**Density and mean nearest-neighbour distance of crystals that contain lead from calculation**

For 10 crystals that contain lead, the density and mean nearest-neighbour distance given below were calculated with SevenNet-0 using SevenNet 0.13.0. Only the mean atomic mass is taken from the formula. The other values are calculated.

\begin{tabular}{lrrrr}
\hline
crystal & structure & density (g/cm³) & mean nearest-neighbour distance (Å) & mean atomic mass (u) \\
\hline
NdAuPb & P-3m1 & 10.69 & 3.02 & 182.8 \\
CdPb5Te6 & C2/m & 7.73 & 3.17 & 159.5 \\
PbI2 & rutile & 5.27 & 3.26 & 153.7 \\
AuSi2Pb2 & Aea2 & 9.48 & 2.68 & 133.5 \\
MgPb4Se2S3 & Cm & 6.93 & 2.82 & 110.7 \\
La4Sn3PbO4 & I4mm & 6.82 & 2.63 & 98.6 \\
HfPbS3 & Pnma & 6.40 & 2.58 & 96.4 \\
WMoPb4O10 & Cm & 7.01 & 2.01 & 79.3 \\
HfSn2Pb3O9 & P4/mmm & 9.25 & 2.23 & 78.8 \\
BaTi2PbO6 & Amm2 & 6.70 & 2.03 & 53.6 \\
\hline
\end{tabular}

Among these crystals, WMoPb4O10 has the smallest mean nearest-neighbour distance, 2.01 Å, while that of PbI2 is largest, 3.26 Å. A larger mean nearest-neighbour distance tends to go with a higher mean atomic mass in this table. PbI2 and NdAuPb go against this tendency: PbI2 has the larger mean nearest-neighbour distance (3.26 Å against 3.02 Å), yet its mean atomic mass, 153.7 u, is lower than that of NdAuPb, 182.8 u.